## The substitution energy, change in volume per atom and distance to the site's neighbours of tin-doped crystals compared

Consider the 9 tin-doped crystals in the table below, whose substitution energy, change in volume per atom and distance to the site's neighbours have been obtained from PET-OMat-S+D3(BJ) calculations run in UPET.

\begin{tabular}{lrrrrr}
\hline
crystal & crystal structure & defect & substitution energy (eV) & change in volume (\%) & mean distance to neighbours (Å) \\
\hline
BiSbSe3 & R3m & Sn-doped, cell of 35 atoms & -0.346 & -0.3 & 2.942 \\
InB3Sb2P2 & R3m & Sn-doped, cell of 32 atoms & 0.246 & 0.0 & 2.439 \\
SiGe & P3m1 & Sn-doped, cell of 36 atoms & 0.421 & 1.4 & 2.549 \\
B2SbAs & R3m & Sn-doped, cell of 28 atoms & 0.508 & 0.1 & 2.226 \\
Al2Ga4Sb5As & P3m1 & Sn-doped, cell of 48 atoms & 0.754 & 0.1 & 2.597 \\
Ga2InAs3 & P3m1 & Sn-doped, cell of 36 atoms & 1.363 & 1.2 & 2.689 \\
Al3SbAsP & P3m1 & Sn-doped, cell of 24 atoms & 1.970 & 3.2 & 2.592 \\
Al3GaO6 & R3 & Sn-doped, cell of 40 atoms & 2.466 & 1.2 & 2.071 \\
Ta2Nb2AsP3 & C2 & Sn-doped, cell of 32 atoms & 2.693 & 1.5 & 2.677 \\
\hline
\end{tabular}

As a rule, though not without exceptions, a higher substitution energy goes together with a larger change in volume per atom in this table. One exception is Sn-doped Al2Ga4Sb5As compared with Sn-doped SiGe. Its substitution energy of 0.754 eV exceeds the 0.421 eV of Sn-doped SiGe, while its change in volume per atom of 0.1 % is smaller than the 1.4 % of Sn-doped SiGe. Of all the crystals in the table, Sn-doped Ta2Nb2AsP3 has the highest substitution energy, 2.693 eV, and Sn-doped BiSbSe3 the lowest, −0.346 eV. For the 5 crystals that contain antimony, the substitution energy averages 0.626 eV, whereas the remaining crystals have a mean of 1.736 eV. All defects considered here are neutral, and their energies are given for atoms exchanged with the pure elements.